The following table contains calculated values: the band gaps of 10 crystals of space group Imm2, obtained with PBE+D3(BJ) in Quantum ESPRESSO. The crystal structures had been relaxed with PBEsol before these calculations. The mean atomic mass follows from the formula and is therefore not a calculated result.

```
crystal,band gap (eV),mean atomic mass (u)
Hg3Se2S,0.0,132.0
Cd3Te2Se,0.6,111.9
Cd3Se2S,0.7,87.9
In3As2N,0.0,84.7
In5P3N2,0.0,69.5
Ga3As2P,0.9,65.0
Zn3Se2S,1.5,64.4
Zn3SnO4,1.6,47.4
Al3AsP2,1.5,36.3
MgZn3O4,1.3,35.6
```

- The band gap decreases at every step of the series Zn3Se2S 1.5 eV, Cd3Se2S 0.7 eV, Hg3Se2S 0.0 eV, in which one element is replaced by the next one down its group.
- On the whole, the crystals with the higher mean atomic mass are those with the smaller band gap.
- Not every pair follows this pattern. For Cd3Te2Se the mean atomic mass is 111.9 u and for In3As2N it is 84.7 u, so Cd3Te2Se has the higher mean atomic mass, yet the band gap of Cd3Te2Se, 0.6 eV, is larger than the 0.0 eV of In3As2N.
- A further exception is found when Cd3Se2S is compared with In5P3N2: Cd3Se2S has the higher mean atomic mass (87.9 u against 69.5 u), yet its band gap is larger than that of In5P3N2 (0.7 eV against 0.0 eV).